Computed mean nearest-neighbour distance, lattice parameter c and density of selected crystals of space group P4/mmm that contain nitrogen

The mean nearest-neighbour distance, lattice parameter c and density given here for 7 crystals of space group P4/mmm that contain nitrogen are calculated values (LAK, VASP). The mean atomic mass in the table is determined by the composition alone and is not an output of the calculations.

```
crystal,mean nearest-neighbour distance (Å),mean atomic mass (u),c (Å),density (g/cm³)
YInN2,2.418,58,4.839,6.80
YGaN2,2.328,47,4.656,5.99
YAlN2,2.296,36,4.591,4.85
GaInN2,2.251,53,4.502,7.68
Li5MoAs2N,2.239,33,3.981,3.92
TiTaCN,2.196,64,4.391,9.97
ScAlN2,2.170,25,4.342,4.06
```

Crystals with a larger mean nearest-neighbour distance tend to have a larger lattice parameter c, although not without exception. Li5MoAs2N and TiTaCN do not follow this trend. Li5MoAs2N has the larger mean nearest-neighbour distance (2.239 Å against 2.196 Å), but its lattice parameter c is smaller (3.981 Å against 4.391 Å). The series YAlN2 2.296 Å, YGaN2 2.328 Å, YInN2 2.418 Å differs only in one element, taken from successive periods of the same group. The mean nearest-neighbour distance increases throughout.